Computed mean nearest-neighbour distance, ionisation energy, band gap and surface energy for films that contain carbon

The following table gives the mean nearest-neighbour distance, ionisation energy, band gap and surface energy of 7 films that contain carbon, as calculated with r2SCAN in VASP.

| crystal | crystal structure | film | mean nearest-neighbour distance (Å) | ionisation energy (eV) | band gap (eV) | surface energy (J/m²) |
|---|---|---|---|---|---|---|
| CsCSN(100) | Pnma | 15.9 Å | 1.7909 | 5.753 | 4.8 | 0.134 |
| KSeCN(010) | Pbcm | 13.4 Å | 1.7604 | 5.835 | 4.2 | 0.199 |
| Al2CO(11-20) | P-6m2 | 3.5 Å | 1.8904 | 5.679 | 2.6 | 1.272 |
| CaC2(110) | I4/mmm | 13.5 Å | 1.6954 | 5.170 | 1.8 | 0.456 |
| Ag2CO3(001) | P2_1/m | 9.8 Å | 1.5728 | 6.403 | 1.4 | 0.456 |
| Na2PdC2(11-20) | P-3m1 | 8.9 Å | 1.8950 | 3.743 | 0.8 | 0.494 |
| Ge3C2(110) | Imm2 | 11.4 Å | 2.0230 | 4.771 | 0.3 | 1.707 |

On the whole, the ionisation energy decreased as the mean nearest-neighbour distance increased, so that crystals with a larger mean nearest-neighbour distance mostly had a lower ionisation energy. An exception to this tendency was CsCSN(100): its mean nearest-neighbour distance was larger than that of CaC2(110) (1.7909 Å against 1.6954 Å), yet its ionisation energy was higher (5.753 eV against 5.170 eV).